# The volume per atom and Debye temperature of crystals that contain antimony as calculated

I used the unnamed code with PBEsol to calculate the volume per atom and Debye temperature of 6 crystals that contain antimony. The table collects the results. The mean atomic mass is listed for reference and follows from the formula alone.

| crystal | structure | volume per atom (Å³) | elastic Debye temperature (K) | mean atomic mass (u) |
|---|---|---|---|---|
| GaIn2Sb3 | P3m1 | 32.604 | 208.31 | 111 |
| Ga2InSb3 | I-4m2 | 30.516 | 227.51 | 103 |
| In2BSb3 | Imm2 | 28.049 | 237.86 | 101 |
| Y3Sc2InSb6 | P3m1 | 27.118 | 238.22 | 100 |
| Al2GaInSb4 | P3m1 | 30.314 | 241.30 | 91 |
| K2GeSnSb2 | P3m1 | 33.632 | 193.05 | 86 |

Crystals with a larger volume per atom mostly have a lower Debye temperature. One deviation concerns Al2GaInSb4 and In2BSb3: with 30.314 Å³ against 28.049 Å³, Al2GaInSb4 has the larger volume per atom, yet its Debye temperature, 241.30 K, is higher than the 237.86 K of In2BSb3.